Calculated distance to the site's neighbours and maximum gap near the Fermi level for point defects in crystals that contain indium

The table lists 12 point defects in crystals that contain indium with their distance to the site's neighbours and maximum gap near the Fermi level. We calculated these values with r2SCAN, using VASP.

| crystal | crystal structure | defect | mean distance to neighbours (Å) | max. gap near the Fermi level (eV) |
|---|---|---|---|---|
| GaIn2As3 | Imm2 | Ge-doped, cell of 30 atoms | 2.5350 | 0.2 |
| Al3InSb4 | P-43m | 12.5% Ge | 2.5338 | 1.1 |
| AlGa3InAs5 | Imm2 | 20% Si | 2.4459 | 0.8 |
| Ga2InAs2P | P3m1 | Zn-doped, cell of 24 atoms | 2.4040 | 0.6 |
| Sc3InN4 | P2/c | 16.7% Ca | 2.3662 | 1.7 |
| Sc4Ga2InN7 | I4mm | 14.3% O | 2.3235 | 1.0 |
| ScAlInN3 | P3m1 | 8.33% O | 2.2875 | 2.2 |
| GaInN2 | P3m1 | Hg-doped, cell of 36 atoms | 2.2395 | 0.3 |
| Sc4InN5 | Immm | 25% Hf | 2.2371 | 0.9 |
| InAlN2 | P3m1 | Cd-doped, cell of 32 atoms | 2.1938 | 1.0 |
| Ga2InN3 | P6_3mc | Mg-doped, cell of 36 atoms | 2.0914 | 1.1 |
| AlIn3Cu4O8 | P2/m | 12.5% Zn | 1.8936 | 0.5 |

Ge-doped GaIn2As3 has the largest distance to the site's neighbours in the table, at 2.5350 Å. AlIn3Cu4O8 with 12.5% Zn has the smallest, at 1.8936 Å. In this set, the distance to the site's neighbours does not follow the maximum gap near the Fermi level in any clear way. The 3 crystals that contain arsenic have a mean distance to the site's neighbours of 2.4616 Å. The remaining crystals average 2.2407 Å.